## The longitudinal speed of sound, entropy at 298 K and elastic constant C13 of crystals that contain tellurium, calculated

For 14 crystals that contain tellurium, the table shows longitudinal speed of sound, entropy at 298 K and elastic constant C13. These are results of PET-OMAD-S calculations run in UPET. The mean atomic mass comes from the formula, not from the calculations.

\begin{tabular}{lrrrrr}
\hline
crystal & structure & longitudinal speed of sound (km/s) & entropy at 298 K (J/(K·mol of atoms)) & C13 (GPa) & mean atomic mass (u) \\
\hline
CuBTe2 & I-42d & 4.5 & 31.0 & 60.59 & 82.39 \\
Cd3TeSe2 & P-3m1 & 3.6 & 47.9 & 50.47 & 103.80 \\
AlCuTe2 & I-42d & 4.0 & 38.5 & 47.94 & 86.43 \\
InCuTe2 & I-42d & 3.5 & 44.0 & 41.40 & 108.39 \\
AlAgTe2 & I-42d & 3.6 & 41.8 & 40.57 & 97.51 \\
AgInTe2 & I-42d & 3.2 & 47.1 & 33.42 & 119.47 \\
LuTlTe2 & R-3m & 2.6 & 53.4 & 27.53 & 158.64 \\
MgTe & R3m & 3.7 & 38.8 & 27.28 & 75.95 \\
HgCdTe2 & P3m1 & 2.8 & 51.5 & 26.78 & 142.05 \\
LiAlTe2 & I-42d & 3.3 & 35.7 & 26.47 & 72.28 \\
ZnAl2Te4 & I-4 & 3.4 & 39.1 & 24.97 & 89.96 \\
TlBiTe2 & R-3m & 2.6 & 55.1 & 22.90 & 167.14 \\
InTlTe2 & I4/mcm & 2.3 & 54.1 & 15.61 & 143.60 \\
CaPbTe2 & P4/mmm & 3.3 & 48.5 & 10.23 & 125.62 \\
\hline
\end{tabular}

The lowest elastic constant C13 is that of CaPbTe2, 10.23 GPa. The highest is that of CuBTe2, 60.59 GPa. On the whole, the longitudinal speed of sound is higher where the elastic constant C13 is higher. Not every pair follows the tendency. LuTlTe2 has a higher elastic constant C13 than ZnAl2Te4 (27.53 GPa and 24.97 GPa), but its longitudinal speed of sound is lower (2.6 km/s and 3.4 km/s). The 3 crystals that contain copper have a mean elastic constant C13 of 49.98 GPa. The others average 27.84 GPa. MgTe (27.28 GPa) and HgCdTe2 (26.78 GPa) are close in elastic constant C13, yet their longitudinal speed of sound values, 3.7 km/s and 2.8 km/s, differ clearly.